# Volume per atom and density of crystals that contain nickel, calculated values

Using VASP at the r2SCAN level, I obtained the volume per atom and density of 12 crystals that contain nickel, as listed below. I obtained the mean atomic mass from the formula of each crystal, not from the calculations.

```
crystal      structure  mean atomic mass (u)  volume per atom (Å³)  density (g/cm³)
Ti3NiS6            R-3                  39.5                16.918            3.874
Al3Ni             Pmmm                  34.9                13.746            4.217
CoNi4Si10         C2/m                  38.3                12.780            4.977
CoNiSi2         P2_1/m                  43.4                11.688            6.173
NiPd2IrSi8        P2/m                  57.4                14.966            6.365
Zr6NiGe2         P-62m                  83.5                19.700            7.037
LuGa2Ni2        I4/mmm                  86.4                15.597            9.194
NiRu5Si3Ge3       Imm2                  72.2                12.899            9.292
Hf2NiPt5Si8         Pm                 101.0                15.788           10.621
Ni2Pd7Sn2Sb      P-3m1                 101.8                15.499           10.906
Ni4Pt3SiGe3       P3m1                  96.9                14.236           11.304
Fe2NiW2           Cmmm                 107.6                12.448           14.356
```

In most cases, the crystal with the higher density also has the higher mean atomic mass. One counterexample is Al3Ni compared with Ti3NiS6. Its density is higher (4.217 g/cm³ versus 3.874 g/cm³), while its mean atomic mass is lower (34.9 u versus 39.5 u). I find Ti3NiS6 less dense than Al3Ni despite its heavier atoms. This follows from the room each atom occupies, 16.918 Å³ in Ti3NiS6 against 13.746 Å³ in Al3Ni. In this table Fe2NiW2 has the highest density, 14.356 g/cm³, and Ti3NiS6 the lowest, 3.874 g/cm³.